For 15 crystals that contain zinc, PBE calculations in VASP 6.6.1 yield the minimum optical phonon frequency, Young's modulus and transverse speed of sound shown in the table.

```
crystal,structure,min. optical phonon at Γ (cm⁻¹),Young's modulus (GPa),transverse speed of sound (km/s)
ZnHgTeS,P-4m2,13.4,38,1.49
ZnCd3Te2Se2,Cm,30.7,42,1.70
ZnAg2SiSe4,I-4,25.4,47,1.82
ZnSnCl6,R-3,48.2,35,2.04
MgZn2CdSe4,P-42m,55.2,53,2.07
Zn3Te2Se,P3m1,42.2,61,2.11
ZnPdO2,Pmna,-36.8,95,2.25
CaZn3O4,Amm2,54.4,72,2.44
Zn4SiSnO8,F-43m,69.1,110,2.63
MgZn5O6,P31m,97.2,113,2.89
MgZnO2,Cmmm,73.2,97,3.02
NbZn2,cubic Laves,90.4,214,3.23
CaMgZnN2,P2/c,91.1,182,4.30
Ca3ZnO4,Pm-3m,-168.2,181,4.33
MgZnAl4O8,F-43m,197.8,254,5.01
```

The Young's modulus ranges from 35 GPa for ZnSnCl6 up to 254 GPa for MgZnAl4O8. Crystals with a higher transverse speed of sound mostly have a higher Young's modulus as well. ZnSnCl6 and ZnCd3Te2Se2 go the other way. ZnSnCl6 has the higher transverse speed of sound, 2.04 km/s against 1.70 km/s, and still its Young's modulus is lower, 35 GPa against 42 GPa. Crystals that contain selenium, 4 in all, average 51 GPa in Young's modulus, against 126 GPa for the remainder. Negative numbers in the frequency column mark imaginary phonon modes, and an imaginary mode indicates that this form of the structure is not stable.